Films with (110) faces that contain nickel: density of states near the Fermi level, net spin moment per atom, mean nearest-neighbour distance and surface energy

For 11 films with (110) faces that contain nickel I ran PBE calculations in VASP 6.6.1. The table shows the resulting density of states near the Fermi level, net spin moment per atom, mean nearest-neighbour distance and surface energy.

```
crystal        crystal structure   film  DOS within 0.2 eV of the Fermi level (states/eV per atom)  net moment per atom (μB)  mean nearest-neighbour distance (Å)  surface energy (J/m²)
NiAg2Pd(110)                Pmmm  4.6 Å                                                       1.02                      0.18                               2.6307                   1.00
ZnFeNiSn(110)               P4mm  8.6 Å                                                       0.56                      0.67                               2.5291                   0.59
MnNiSb(110)         half-Heusler  8.4 Å                                                       0.34                      1.33                               2.4945                   1.18
FeNi2(110)                I4/mmm  5.3 Å                                                       1.18                      1.39                               2.4669                   2.28
Fe2Ni(110)                I4/mmm  8.8 Å                                                       1.02                      2.02                               2.4651                   2.34
FeCoNi2(110)                Pmm2  8.1 Å                                                       1.10                      1.44                               2.4401                   1.98
Ni(110)                      fcc  8.7 Å                                                       1.90                      0.67                               2.4201                   2.29
MnNi2Si(110)             Heusler  8.1 Å                                                       0.61                      1.02                               2.4177                   1.50
Ni3Pd2(110)               I4/mmm  3.8 Å                                                       1.70                      0.56                               2.4116                   1.78
BeFeNi2(110)              P4/mmm  5.4 Å                                                       0.74                      0.88                               2.2897                   2.35
CoNiB(110)                  Fmmm  5.4 Å                                                       1.04                      0.36                               2.0317                   2.50
```

CoNiB(110) has the highest surface energy in the table at 2.50 J/m², and ZnFeNiSn(110) has the lowest surface energy at 0.59 J/m². Crystals with a larger mean nearest-neighbour distance mostly have a lower surface energy, though not in every case. I'd point to Fe2Ni(110) and Ni3Pd2(110) as one exception. The mean nearest-neighbour distance is 2.4651 Å for Fe2Ni(110) and 2.4116 Å for Ni3Pd2(110), while the surface energy is 2.34 J/m² for Fe2Ni(110) and 1.78 J/m² for Ni3Pd2(110), so the surface energy of Fe2Ni(110) is higher despite its larger mean nearest-neighbour distance. With a mean nearest-neighbour distance of 2.4201 Å for Ni(110) and 2.4177 Å for MnNi2Si(110), the two are close, yet the surface energy comes out at 2.29 J/m² and 1.50 J/m².